Table of ionisation energy, minimum direct gap and electron affinity for sheets that contain oxygen

For 7 sheets that contain oxygen, the table gives ionisation energy, minimum direct gap and electron affinity as calculated with r2SCAN in VASP 6.6.1. The crystal structures come from an earlier relaxation with r2SCAN+D3(BJ).

| crystal | form | ionisation energy (eV) | minimum direct gap (eV) | electron affinity (eV) |
|---|---|---|---|---|
| ZnCdH4O4 | 2 layers | 4.3 | 2.761 | 1.520 |
| SnO | 2 layers | 4.7 | 2.562 | 3.456 |
| PbO | 3 layers | 4.9 | 2.905 | 2.270 |
| PtO2 | 4 layers | 7.3 | 2.293 | 5.563 |
| BiBrO | 3 layers | 7.4 | 2.929 | 4.808 |
| AlClO | single layer | 8.2 | 7.224 | 1.261 |
| SnO2 | 3 layers | 8.6 | 3.071 | 5.812 |

SnO2 has the highest ionisation energy, 8.6 eV, and ZnCdH4O4 the lowest, 4.3 eV. The ionisation energy mostly rises with the minimum direct gap: a larger minimum direct gap tends to mean a higher ionisation energy. Against this tendency, ZnCdH4O4 has a larger minimum direct gap than PtO2 (2.761 eV against 2.293 eV) and yet a lower ionisation energy (4.3 eV against 7.3 eV). For PbO, minimum direct gap 2.905 eV and ionisation energy 4.9 eV, for BiBrO, 2.929 eV and 7.4 eV: close in minimum direct gap, clearly apart in ionisation energy.